## Formation energy and lattice parameter a of crystals of space group P-6m2 that contain sulfur

In this example we look at 10 crystals of space group P-6m2 that contain sulfur. For each of them the table gives the formation energy and lattice parameter a, all calculated with r2SCAN+D3(BJ) using VASP 6.6.1.

| crystal | formation energy (eV/atom) | a (Å) |
|---|---|---|
| TiMo3S8 | -1.13 | 3.204 |
| TaW3S8 | -1.04 | 3.207 |
| HfMo3S8 | -1.14 | 3.256 |
| ZrMo3S8 | -1.13 | 3.263 |
| Nb3ReS8 | -1.06 | 3.309 |
| WSnS4 | -0.51 | 3.367 |
| WSnSe2S2 | -0.40 | 3.439 |
| TiSnS4 | -0.80 | 3.464 |
| Sn2Se3S | -0.17 | 3.726 |
| AgGaS2 | -0.20 | 3.769 |

Of all the crystals listed, AgGaS2 has the largest lattice parameter a (3.769 Å) and TiMo3S8 the smallest (3.204 Å). As a rule of thumb for this table, a higher formation energy mostly comes with a larger lattice parameter a, even if not every pair of crystals follows it. We should not expect the rule to hold for every pair. For TaW3S8 and ZrMo3S8, the formation energy values are -1.04 eV/atom and -1.13 eV/atom, so TaW3S8 has the higher one, but the lattice parameter a values are 3.207 Å and 3.263 Å, and the lattice parameter a of TaW3S8 is smaller. The series TiMo3S8 3.204 Å, ZrMo3S8 3.263 Å, HfMo3S8 3.256 Å, in which a single element moves down its group, shows a lattice parameter a that changes without a consistent direction. The mean lattice parameter a is 3.241 Å for the 3 crystals that contain molybdenum and 3.469 Å for the crystals that remain.